For 10 crystals that contain oxygen, the shear modulus, Debye temperature and mean nearest-neighbour distance were computed with SevenNet-0+D3(BJ) using SevenNet, and the results are collected in the following table.

\begin{tabular}{lrrrr}
\hline
crystal & structure & shear modulus (GPa) & elastic Debye temperature (K) & mean nearest-neighbour distance (Å) \\
\hline
Ba4Zr2HfPbO12 & I4/mmm & 83 & 455.56 & 2.277 \\
In2Pb2O5 & Ima2 & 29 & 248.04 & 2.181 \\
SrTi2PbO6 & Fm-3m & 96 & 547.02 & 2.128 \\
LuTaO4 & P2\_1 & 86 & 429.87 & 2.039 \\
NbAlPb2O6 & Pmm2 & 67 & 405.43 & 2.028 \\
MgZrTiO5 & Cmc2\_1 & 57 & 540.48 & 1.956 \\
TiO2 & I4\_1/amd & 49 & 532.36 & 1.941 \\
Mg2SiGeO6 & R3 & 100 & 752.80 & 1.857 \\
ScTaGe2O8 & I-4m2 & 80 & 537.34 & 1.810 \\
K3NaS2O8 & P-3m1 & 21 & 377.31 & 1.810 \\
\hline
\end{tabular}

No clear relation between mean nearest-neighbour distance and Debye temperature is apparent in this table.